**A table of volume per atom and density for crystals of space group P6_3/mmc**

Using revPBE in VASP 6.6.1, we calculated the volume per atom and density of 11 crystals of space group P6_3/mmc, and the results are listed below. The mean atomic mass is not a calculated result. It follows directly from the formula.

| crystal | volume per atom (Å³) | density (g/cm³) | mean atomic mass (u) |
|---|---|---|---|
| Bi | 32.3 | 10.73 | 209 |
| Pt | 15.9 | 20.40 | 195 |
| Re | 15.1 | 20.55 | 186 |
| Te | 33.1 | 6.40 | 128 |
| Sb | 27.8 | 7.27 | 122 |
| Y | 33.5 | 4.40 | 89 |
| As | 19.6 | 6.35 | 75 |
| Cr | 12.1 | 7.17 | 52 |
| Sc | 25.5 | 2.93 | 45 |
| Mg | 23.6 | 1.71 | 24 |
| Na | 39.4 | 0.97 | 23 |

For density, the extremes are Re (20.55 g/cm³), with the highest value, and Na (0.97 g/cm³), with the lowest value. There is a general tendency for the density to be higher in crystals whose mean atomic mass is higher. Counterexample: Bi, mean atomic mass 209 u, density 10.73 g/cm³, against Re, mean atomic mass 186 u, density 20.55 g/cm³. The mean atomic mass is higher for Bi, the density lower. Although the atoms of Bi are heavier than those of Re, Bi is less dense. This comes down to volume alone: 32.3 Å³ per atom against 15.1 Å³. Density is mean atomic mass divided by volume per atom, and here the volume difference wins. Another pair that does not follow the trend is Y and Cr. The higher mean atomic mass belongs to Y, 89 u against 52 u, but Y has the lower density, 4.40 g/cm³ against 7.17 g/cm³. Comparing Y and Cr, Y has heavier atoms but still ends up less dense. The roomier packing of Y (33.5 Å³ per atom, versus 12.1 Å³) is what does it, since density is mean atomic mass divided by volume per atom. revPBE typically overestimates volumes slightly, and the densities are correspondingly a little too low.